Using SevenNet 0.13.0 with SevenNet-0, the mean nearest-neighbour distance and formation energy were calculated for 11 crystals that contain tantalum, and the table below presents them side by side. Unlike the other columns, the mean atomic mass is not computed from the calculations. It is fixed by the formula alone. A calculation of this sort does not establish that a crystal can be made, and some of the crystals considered here exist only on paper.

```
crystal    structure  mean nearest-neighbour distance (Å)  formation energy (eV/atom)  mean atomic mass (u)
TaWMo           Cmmm                                2.753                      −0.213                   154
TaPd3         I4/mmm                                2.787                      −0.474                   125
TaInSe2S2     P2_1/c                                2.488                      −0.522                    86
TaNb5C3N3      P-62m                                2.202                      −0.729                    60
ZrTaC2        P4/mmm                                2.289                      −0.763                    74
TaMoN         P4/nmm                                2.214                      −0.845                    97
TaAsO4         P-4m2                                2.016                      −1.820                    53
KLiTa2O6          C2                                2.058                      −2.662                    50
NaTaO3           R3c                                2.059                      −2.685                    50
Sr2YTaO6        Amm2                                2.098                      −3.059                    54
YTaO4           C2/m                                1.988                      −3.240                    56
```

The formation energy ranges from −3.240 eV/atom for YTaO4 up to −0.213 eV/atom for TaWMo, so these two crystals mark the lowest and the highest formation energy in the table. Crystals with a higher formation energy tend to have a larger mean nearest-neighbour distance as well, although this is a tendency rather than a strict rule. TaAsO4 and Sr2YTaO6 run against this tendency. TaAsO4 has the higher formation energy (−1.820 eV/atom against −3.059 eV/atom), while its mean nearest-neighbour distance of 2.016 Å is smaller than the 2.098 Å of Sr2YTaO6.